# Data on crystals that contain aluminium: volume per atom, density and maximum zone-centre phonon frequency without LO shift

Listed here are 7 crystals that contain aluminium together with their volume per atom, density and maximum zone-centre phonon frequency without LO shift, which were computed with MACE-MPA-0 using MACE 0.3.16.

```
crystal	structure	volume per atom (Å³)	density (g/cm³)	max. phonon at Γ, no LO shift (cm⁻¹)
La2AlFeO6	I4/m	11.81	6.42	583.66
Zr2NbAl3N6	P3m1	10.27	5.93	666.00
Al2Co2Cu	P3m1	13.36	5.85	372.05
AlGa3InSb5	Imm2	30.98	5.14	286.84
Al2TeSe	Fmmm	26.55	4.07	365.55
Rb6AlGaO6	Cm	20.71	4.04	655.96
Al4C3	R-3m	11.64	2.93	767.70
```

There is a general tendency for the maximum zone-centre phonon frequency without LO shift to be lower in crystals whose volume per atom is larger. The tendency does not hold for every pair. Rb6AlGaO6 has the larger volume per atom (20.71 Å³ against 11.81 Å³ for La2AlFeO6), yet its maximum zone-centre phonon frequency without LO shift of 655.96 cm⁻¹ is higher than that of La2AlFeO6, at 583.66 cm⁻¹. Of all the crystals in the table, Al4C3 shows the highest maximum zone-centre phonon frequency without LO shift (767.70 cm⁻¹) and AlGa3InSb5 the lowest (286.84 cm⁻¹).